Table of band gaps for crystals with the rutile structure

For 8 crystals with the rutile structure, the table gives band gaps as calculated with r2SCAN in GPAW. Before these calculations, all structures had been relaxed with PBE. Unlike the other columns, the mean atomic mass comes from the formula alone.

```
crystal  mean atomic mass (u)  band gap (eV)
SiO2                    20.03           6.08
MgF2                    20.77           7.80
TiO2                    26.62           2.19
NiF2                    32.23           2.84
CoF2                    32.31           1.53
GeO2                    34.88           1.77
RhO2                    44.97           0.00
FeBr2                   71.88           0.67
```

Of all entries, MgF2 has the largest band gap (7.80 eV) and RhO2 the smallest (0.00 eV). The mean atomic mass mostly falls as the band gap rises: a larger band gap tends to mean a lower mean atomic mass. Compare MgF2 with SiO2: band gap 7.80 eV against 6.08 eV, mean atomic mass 20.77 u against 20.03 u. The band gap of MgF2 is larger, and still its mean atomic mass is higher.